I calculated the band gaps of 12 crystals of space group Pm with PBEsol+D3(BJ), using GPAW 26.7.0, and collected the results in the table below. Before these calculations, the crystal structures were relaxed with r2SCAN. Unlike the other columns, the mean atomic mass needs no calculation beyond the formula.

<table>
<tr><th>crystal</th><th>band gap (eV)</th><th>mean atomic mass (u)</th></tr>
<tr><td>Zn5HgTe6</td><td>0.66</td><td>107.8</td></tr>
<tr><td>ZnGa2In2CdO8</td><td>0.86</td><td>48.2</td></tr>
<tr><td>Al3Ga3In2N8</td><td>1.07</td><td>39.5</td></tr>
<tr><td>Bi2SbAs5Te6</td><td>0.00</td><td>120.0</td></tr>
<tr><td>ZnPb3SeS3</td><td>0.90</td><td>107.8</td></tr>
<tr><td>Zn5HgSe6</td><td>0.56</td><td>83.4</td></tr>
<tr><td>ZnCd3S4</td><td>1.11</td><td>66.4</td></tr>
<tr><td>In4Sb2AsP</td><td>0.00</td><td>101.1</td></tr>
<tr><td>Ga4Sb2AsP</td><td>0.00</td><td>78.5</td></tr>
<tr><td>Al2Tl2SbAsP2</td><td>0.00</td><td>90.2</td></tr>
<tr><td>BiSb2As5Te6</td><td>0.00</td><td>113.8</td></tr>
<tr><td>MgZn3O4</td><td>1.23</td><td>35.6</td></tr>
</table>

The band gap and the mean atomic mass tend to run against each other: where the band gap is larger, the mean atomic mass is mostly lower. Compare ZnPb3SeS3 with Ga4Sb2AsP. With 0.90 eV against 0.00 eV, ZnPb3SeS3 has a larger band gap, yet its mean atomic mass of 107.8 u is higher than the 78.5 u of Ga4Sb2AsP. Zn5HgTe6 and Al2Tl2SbAsP2 also go against the tendency. Zn5HgTe6 has the larger band gap (0.66 eV against 0.00 eV), yet its mean atomic mass of 107.8 u is higher than that of Al2Tl2SbAsP2, which is 90.2 u. The mean band gap comes to 0.00 eV over the 5 crystals that contain antimony, and to 0.91 eV over all others.

I used PBEsol+D3(BJ) for the band gaps, which usually come out smaller than measured values.